Table: band gap and ionisation energy of films that contain silicon

This entry records the band gap and ionisation energy of 12 films that contain silicon. The values came from r2SCAN calculations run in the unnamed plane-wave code. The crystal structures had been relaxed with PBEsol before these calculations.

| crystal | crystal structure | film | band gap (eV) | ionisation energy (eV) |
|---|---|---|---|---|
| Hf2TiSi3C6(11-20) | – | 10 Å, Ti at the surface | 0.75 | 4.16 |
| SiGeSn2(11-20) | R3m | 8.5 Å, H-capped | 0.96 | 4.65 |
| Si2Ge3Sn(11-20) | P3m1 | 8.1 Å, H-capped | 1.41 | 4.68 |
| SiGeSn(11-20) | P3m1 | 8.3 Å, H-capped | 1.29 | 4.69 |
| Si3GeSnC3(11-20) | R3m | 6.7 Å | 0.40 | 4.71 |
| Hf2VSi3C6(11-20) | – | 10 Å, V at the surface | 0.56 | 4.75 |
| SiGe2Pb(11-20) | P3m1 | 10.4 Å | 0.36 | 4.80 |
| Si2Ge4Sn3C(100) | Imm2 | 4.0 Å | 0.52 | 4.81 |
| Si3GeSn2C4(11-20) | R3m | 3.4 Å | 0.95 | 4.88 |
| Si5Ge3C2(010) | Cm | 3.5 Å | 0.72 | 5.13 |
| HfSiO4(100) | Pmn2_1 | 7.5 Å | 4.04 | 6.45 |
| Sc2Si2O7(110) | C2/m | 10.1 Å | 4.80 | 7.54 |

The ionisation energy and the band gap did not follow each other in any clear way here. Averaged over the 8 crystals that contain germanium, the ionisation energy was 4.79 eV, against 5.72 eV for the rest. The highest ionisation energy in the table was found for Sc2Si2O7(110), at 7.54 eV. The lowest ionisation energy was that of Hf2TiSi3C6(11-20), at 4.16 eV.